Electron affinity, minimum direct gap and ionisation energy of films that contain chlorine, as calculated

Each row is one of 10 films that contain chlorine, and the columns give the electron affinity, minimum direct gap and ionisation energy. The numbers are calculated, using LAK as implemented in VASP 6.6.1. The geometry of each crystal comes from an earlier relaxation with PBE.

| crystal | crystal structure | film | electron affinity (eV) | minimum direct gap (eV) | ionisation energy (eV) |
|---|---|---|---|---|---|
| KClO4(001) | – | 7 Å, O at the surface | 1.746 | 6.2 | 7.926 |
| NaLiCl2(110) | – | 8 Å, Li at the surface | 2.062 | 5.3 | 7.319 |
| KNaCl2(110) | – | 8 Å, K at the surface | 0.856 | 5.1 | 5.988 |
| NaCl(110) | – | 8 Å, Na at the surface | 1.718 | 5.1 | 6.778 |
| Na3BrCl2(11-20) | P-6m2 | 8.0 Å | 2.108 | 4.9 | 6.995 |
| CsRbICl(11-20) | R3m | 7.7 Å | 1.510 | 3.8 | 5.316 |
| Li4AgCl5(100) | I4/mmm | 7.5 Å | 2.910 | 3.7 | 6.628 |
| TlCl(001) | rock salt | 16.3 Å | 2.774 | 3.1 | 5.834 |
| NaAgCl2(110) | – | 8 Å, Ag at the surface | 4.159 | 3.0 | 6.926 |
| KSeClO3(001) | – | 7 Å, Se at the surface | 4.430 | 1.6 | 6.033 |

Roughly speaking, the crystals with the larger electron affinity are the ones with the smaller minimum direct gap, though there are exceptions. One pair that breaks the pattern is NaLiCl2(110) and CsRbICl(11-20). The electron affinity of NaLiCl2(110) is 2.062 eV and that of CsRbICl(11-20) is 1.510 eV, yet the minimum direct gap of NaLiCl2(110), 5.3 eV, is larger than the 3.8 eV of CsRbICl(11-20). The minimum direct gap is largest for KClO4(001) (6.2 eV) and smallest for KSeClO3(001) (1.6 eV).